Computed with HSE06 (unnamed code): maximum atomic spin moments for 12 crystals of four elements. Geometries come from an earlier relaxation with PBEsol. Mean atomic masses are from the formulas, not from the runs.

| crystal | structure | max. spin moment of an atom (μB) | mean atomic mass (u) |
|---|---|---|---|
| La3Eu3Ga2O10 | Fmm2 | 6.65 | 65.11 |
| AlFeBi2O6 | Fm-3m | 3.93 | 59.68 |
| Zr2HfVN4 | Cmmm | 1.87 | 58.49 |
| ZnFe2Co4Si | P4/mmm | 3.15 | 55.11 |
| BaHfFe2O6 | P4/mmm | 3.89 | 52.35 |
| Fe4Co4CN | P4/mmm | 2.84 | 48.51 |
| La2TiCoO6 | Fm-3m | 0.92 | 48.06 |
| SrLaFe2O6 | R32 | 3.72 | 43.42 |
| Ti3CrMoN5 | I4mm | 2.33 | 36.16 |
| Ti4CrMoN6 | C2/m | 2.27 | 35.29 |
| TiCrCN | R3m | 2.29 | 31.47 |
| ZrTiV2O8 | Cm | 0.72 | 30.75 |

Crystals with a higher mean atomic mass mostly have a larger maximum atomic spin moment too. Zr2HfVN4 breaks the pattern relative to SrLaFe2O6, with a higher mean atomic mass (58.49 u vs 43.42 u) but a smaller maximum atomic spin moment (1.87 μB vs 3.72 μB). The maximum atomic spin moment ranges from 0.72 μB for ZrTiV2O8 to 6.65 μB for La3Eu3Ga2O10.

Calculations like these don't show whether all of these crystals can be made, and some exist only on paper.